Calculated formation energy, shear modulus and volume per atom for crystals of space group Cm

For 14 crystals of space group Cm, the formation energy, shear modulus and volume per atom were calculated with SevenNet-l3i5, using SevenNet. The results are given in the following table. The mean atomic mass requires no calculation of the kind described here. It is fixed by the formula.

```
crystal         formation energy (eV/atom)  mean atomic mass (u)  shear modulus (GPa)  volume per atom (Å³)
Mg2Cd3Te4Se                        -0.6767                  97.5                   12                  34.1
In2SiSnO7                          -1.8619                  44.4                   43                  13.8
TiW3Si5                            -0.4121                  82.2                   70                  14.1
Mg2GeSnO6                          -1.9561                  33.6                   47                  12.2
Mg2Cd2SeS3                         -0.9881                  56.1                   16                  25.6
AlIn5P6                            -0.2971                  65.6                   38                  25.5
ScAl3O6                            -3.1052                  22.2                   81                  10.6
ScZr3Hf4Si4Ge4                     -0.7931                  89.7                   56                  18.2
Al3Ga3As2P4                        -0.4966                  47.0                   37                  21.6
Al2GaCd3Bi3Te3                     -0.2049                 122.6                   11                  35.0
Ga4In2As5P                         -0.3099                  76.2                   30                  25.1
Hf6CoNi3Si6                        -0.8877                  92.2                   65                  15.3
Ga2InAsP2                          -0.3415                  65.2                   35                  23.6
InPtRuSb                           -0.2430                 133.2                   25                  19.6
```

Of all entries, ScAl3O6 has the highest shear modulus (81 GPa) and Al2GaCd3Bi3Te3 the lowest (11 GPa). The data indicate that a lower shear modulus is usually found alongside a larger volume per atom.

Against the tendency, AlIn5P6 shows a larger volume per atom than InPtRuSb (25.5 Å³ against 19.6 Å³) together with a higher shear modulus (38 GPa against 25 GPa). Another exception is found for TiW3Si5 and Mg2GeSnO6. Although TiW3Si5 has the larger volume per atom (14.1 Å³, against 12.2 Å³ for Mg2GeSnO6), its shear modulus of 70 GPa is higher than that of Mg2GeSnO6, which is 47 GPa. A mean shear modulus of 13 GPa is found for the 3 crystals that contain cadmium, and one of 48 GPa for the others.